Calculated density of states near the Fermi level and work function of films with (11-20) faces that contain silicon

Using SIESTA 5.4.2 with PBEsol, we calculated the density of states near the Fermi level and work function of 8 films with (11-20) faces that contain silicon. The table summarizes the values. Structural relaxation was done in advance with r2SCAN, and these calculations start from the relaxed structures.

```
crystal,crystal structure,film,DOS within 0.2 eV of the Fermi level (states/eV per atom),work function (eV)
Zr2TaSiC4(11-20),P3m1,8.5 Å,0.30,2.932
CaSi2(11-20),R-3m,5.8 Å,0.48,3.374
V2SiC(11-20),R-3m,4.3 Å,0.55,3.828
ScAuSi(11-20),P-6m2,8.4 Å,0.53,3.977
Ni2MoSi3(11-20),R3m,7.5 Å,0.69,4.566
Si5C3(11-20),P3m1,7.9 Å,0.21,4.745
Co2NiSi6(11-20),P-3m1,5.6 Å,0.52,4.752
Si3C(11-20),P3m1,5.1 Å,0.50,5.060
```

The highest density of states near the Fermi level in the table belongs to Ni2MoSi3(11-20) (0.69 states/eV per atom), and the lowest belongs to Si5C3(11-20) (0.21 states/eV per atom). There is no clear connection between the work function and the density of states near the Fermi level of these crystals. Two crystals with nearly equal work function are Si5C3(11-20) (4.745 eV) and Co2NiSi6(11-20) (4.752 eV). Their density of states near the Fermi level still differs clearly: 0.21 states/eV per atom for Si5C3(11-20), 0.52 states/eV per atom for Co2NiSi6(11-20). The mean density of states near the Fermi level is 0.39 states/eV per atom for the 4 crystals that contain carbon, and 0.55 states/eV per atom for all the others.